Table of mean nearest-neighbour distance and formation energy for crystals of space group P4/mmm

Calculated values of the mean nearest-neighbour distance and formation energy follow for 7 crystals of space group P4/mmm. The method is r2SCAN, and the program is VASP.

| crystal | mean nearest-neighbour distance (Å) | formation energy (eV/atom) |
|---|---|---|
| SrSc2HfO6 | 2.129 | -3.137 |
| ScAs2S4I | 2.528 | -0.556 |
| ScSb2S4I | 2.698 | -0.684 |
| Y2Ga8Cu | 2.757 | -0.417 |
| ScBi2S4I | 2.776 | -0.758 |
| Sn3PbSe3S | 3.001 | -0.453 |
| In2Ag3Sn | 3.051 | 0.062 |

A larger mean nearest-neighbour distance generally goes with a higher formation energy. Compare ScBi2S4I with ScAs2S4I: the mean nearest-neighbour distance is 2.776 Å and 2.528 Å, so ScBi2S4I has the larger mean nearest-neighbour distance. The formation energy of ScBi2S4I (-0.758 eV/atom) is nevertheless lower than that of ScAs2S4I (-0.556 eV/atom). The largest mean nearest-neighbour distance belongs to In2Ag3Sn (3.051 Å), the smallest mean nearest-neighbour distance to SrSc2HfO6 (2.129 Å). The mean nearest-neighbour distance increases at every step along ScAs2S4I 2.528 Å, ScSb2S4I 2.698 Å, ScBi2S4I 2.776 Å, where only one element changes down a group.